For this exercise we computed the density and mean nearest-neighbour distance of 13 crystals of space group P6_3/mmc with SCAN, using VASP, and collected the results in the following table. Unlike the other columns, the mean atomic mass was not calculated but simply follows from the formula of each crystal.

| crystal | density (g/cm³) | mean nearest-neighbour distance (Å) | mean atomic mass (u) |
|---|---|---|---|
| Ta2Ga | 14.556 | 2.67 | 143.9 |
| Ag | 10.528 | 2.88 | 107.9 |
| ZrAlNi2 | 6.843 | 2.49 | 58.9 |
| MgO | 3.083 | 2.00 | 20.2 |
| CaHCl | 2.495 | 2.47 | 25.5 |
| CaHI | 4.168 | 2.66 | 56.0 |
| Al | 2.769 | 2.83 | 27.0 |
| CaHBr | 3.525 | 2.54 | 40.3 |
| ZrRu2 | 10.027 | 2.68 | 97.8 |
| YAuO2 | 8.051 | 2.07 | 79.5 |
| Mg3Cd | 3.678 | 3.06 | 46.3 |
| Pt2Ge | 16.657 | 2.52 | 154.3 |
| Si | 2.333 | 2.35 | 28.1 |

As a rule, though not without exceptions, the crystals whose density is higher are also those whose mean atomic mass is higher. Not every pair follows the trend. Compare MgO and Si: the density is 3.083 g/cm³ for MgO and 2.333 g/cm³ for Si, while the mean atomic mass is 20.2 u and 28.1 u, so here the mean atomic mass is lower for the crystal whose density is higher. Why is Si less dense than MgO despite its heavier atoms? Its atoms each take up 19.99 Å³, whereas those of MgO need only 10.85 Å³, and since density equals mean atomic mass over volume per atom, that is what decides the comparison. A useful series is CaHCl 2.495 g/cm³, CaHBr 3.525 g/cm³, CaHI 4.168 g/cm³. Only one element changes, moving down a group, and the density increases every time. A mean density of 3.396 g/cm³ is found for the 3 crystals that contain calcium, against 7.853 g/cm³ for all the others.